# Computed volume per atom, minimum direct gap and density across crystals that contain zirconium

Calculations with HSE06 in VASP provided the volume per atom, minimum direct gap and density of 11 crystals that contain zirconium, which are summarized in the table below. Unlike the other columns, the mean atomic mass is taken from the formula and not from the calculations.

| crystal | structure | mean atomic mass (u) | volume per atom (Å³) | minimum direct gap (eV) | density (g/cm³) |
|---|---|---|---|---|---|
| ZrPdSn | half-Heusler | 105.45 | 21.23 | 1.48 | 8.248 |
| ZrTeO | P4/nmm | 78.27 | 20.76 | 1.64 | 6.260 |
| ZrSiSe4 | I4_1/amd | 72.53 | 24.72 | 1.87 | 4.872 |
| Zr2Hf2SeS7 | Cm | 70.23 | 23.66 | 1.13 | 4.928 |
| ZrSnS4 | P-4m2 | 56.36 | 23.68 | 1.81 | 3.952 |
| Ba2ZrGeO6 | Fm-3m | 53.45 | 13.12 | 5.74 | 6.768 |
| SrZrN2 | R-3m | 51.71 | 14.46 | 1.72 | 5.938 |
| ZrO2 | Pca2_1 | 41.07 | 11.30 | 5.71 | 6.035 |
| ZrSiO4 | F-43m | 30.55 | 23.19 | 6.41 | 2.187 |
| ZrTi2SiO8 | Cmmm | 28.59 | 10.21 | 3.52 | 4.650 |
| Li8ZrSnO8 | Amm2 | 21.86 | 10.53 | 5.08 | 3.446 |

There is a general tendency for the minimum direct gap to be smaller in crystals whose mean atomic mass is higher. Not every pair follows the rule. For Ba2ZrGeO6 the mean atomic mass is 53.45 u and for ZrTi2SiO8 it is 28.59 u, yet the minimum direct gap of Ba2ZrGeO6 (5.74 eV) is larger than that of ZrTi2SiO8 (3.52 eV). The largest minimum direct gap in the table belongs to ZrSiO4, at 6.41 eV, and the smallest to Zr2Hf2SeS7, at 1.13 eV. Among the entries, 6 contain oxygen. Their mean minimum direct gap is 4.68 eV, compared with 1.60 eV for the rest.

Whether each of these crystals can be made is not answered by calculations of this type, and some exist only on paper.